### Crystals that contain sodium compared by effective electron mass and minimum direct gap

This table gives calculated values of the effective electron mass and minimum direct gap for 7 crystals that contain sodium, obtained with PBE+D3(BJ) in CP2K. The crystal structures were relaxed beforehand with r2SCAN. No calculation is involved in the mean atomic mass, which follows from the composition given by the formula.

| crystal | structure | mean atomic mass (u) | electron mass (mₑ) | minimum direct gap (eV) |
|---|---|---|---|---|
| Rb2NaAlF6 | Fm-3m | 33.49 | 0.490 | 7.283 |
| Na3Sb | P6_3/mmc | 47.68 | 0.071 | 0.475 |
| Na2H3CO4F | P2_1/m | 13.09 | 0.589 | 5.349 |
| K2NaAlF6 | Fm-3m | 24.22 | 0.540 | 7.326 |
| NaSrIn3P4 | P-43m | 64.33 | 0.048 | 0.312 |
| Na2BiSbO6 | R3 | 47.27 | 0.424 | 1.808 |
| Cs2NaAlF6 | Fm-3m | 42.98 | 0.463 | 7.146 |

Arranging the crystals by mean atomic mass arranges them by effective electron mass in reverse. The two orders are exact opposites. Similar mean atomic masses do not imply similar effective electron masses. Na3Sb has a mean atomic mass of 47.68 u and Na2BiSbO6 one of 47.27 u, yet their effective electron masses are 0.071 mₑ and 0.424 mₑ.